**Density of states near the Fermi level, mean nearest-neighbour distance and work function of films that contain nickel**

The following table gathers 9 films that contain nickel. For each of them, the density of states near the Fermi level, mean nearest-neighbour distance and work function were obtained by calculation with BLYP in SIESTA 5.4.2.

```
crystal                          film  DOS within 0.2 eV of the Fermi level (states/eV per atom)  mean nearest-neighbour distance (Å)  work function (eV)
AlNiCu3(001)  11 Å, Al at the surface                                                      0.445                               2.5367                 3.8
NiCu3Ag(001)  11 Å, Ag at the surface                                                      0.464                               2.5262                 3.8
NiCu4(001)    11 Å, Cu at the surface                                                      0.480                               2.5095                 4.1
ZnNi(110)      8 Å, Zn at the surface                                                      0.497                               2.5040                 3.8
ZnNi2Hg(110)   8 Å, Hg at the surface                                                      0.566                               2.5325                 3.5
MnZnNi2(110)   8 Å, Mn at the surface                                                      0.598                               2.5148                 3.9
CoNiCu(0001)  12 Å, Cu at the surface                                                      1.069                               2.4521                 4.7
CoNi2(0001)   12 Å, Ni at the surface                                                      1.307                               2.4521                 4.5
Ni2Au3(111)   12 Å, Ni at the surface                                                      1.670                               2.7549                 4.3
```

- On the whole, the work function is larger where the density of states near the Fermi level is higher. This is a tendency, not a strict law.
- Compare ZnNi2Hg(110) with AlNiCu3(001). The density of states near the Fermi level is 0.566 states/eV per atom for ZnNi2Hg(110) and 0.445 states/eV per atom for AlNiCu3(001), so that of ZnNi2Hg(110) is higher. Even so, the work function of ZnNi2Hg(110), 3.5 eV, is smaller than that of AlNiCu3(001), 3.8 eV.
- The density of states near the Fermi level spans a range from 0.445 states/eV per atom for AlNiCu3(001) up to 1.670 states/eV per atom for Ni2Au3(111).